For 13 point defects in crystals that contain aluminium the calculated distance to the site's neighbours, change in volume per atom and density of states near the Fermi level are given below. The calculations used PBEsol and were run in VASP.

```
crystal    crystal structure                      defect  mean distance to neighbours (Å)  change in volume (%)  DOS within 0.4 eV of the Fermi level (states/eV per atom)
TiAl6Mo                 C2/m  Zn-doped, cell of 24 atoms                           2.7659                -0.370                                                      0.311
Al2CoNi3                P4mm  Ga-doped, cell of 24 atoms                           2.4319                 0.093                                                      1.062
AlInAs2                P-3m1                    5.56% Sn                           2.9810                 1.738                                                      0.380
Zr2HfAlC4               Pmmm                      25% Nb                           2.2258                -2.450                                                      0.287
Al3Cu2Ir                Cmmm  Zn-doped, cell of 24 atoms                           2.7434                -0.182                                                      0.240
Al2Cu           antifluorite                      25% Ge                           2.4881                 0.236                                                      0.268
AlMo3C2N2              P-3m1                     12.5% O                           2.1738                 0.472                                                      0.251
LaAl3Pd2              P6/mmm                    16.7% In                           2.7743                 2.964                                                      0.478
SrAl2Ga2                C2/m                      25% La                           3.4095                -1.092                                                      0.307
ZrHfAl6                 I4mm                    11.1% Sc                           2.8814                 0.123                                                      0.268
AlRe3                   Cmcm  Ga-doped, cell of 24 atoms                           2.6711                 0.081                                                      0.626
Al7Cu                   C2/m  In-doped, cell of 24 atoms                           2.8837                 2.403                                                      0.376
Al4Ag                  P-6m2  Ga-doped, cell of 40 atoms                           2.8633                 0.150                                                      0.376
```

The largest change in volume per atom in the table belongs to LaAl3Pd2 with 16.7% In (2.964 %), the smallest to Zr2HfAlC4 with 25% Nb (-2.450 %). There is no clear link between density of states near the Fermi level and change in volume per atom in this set.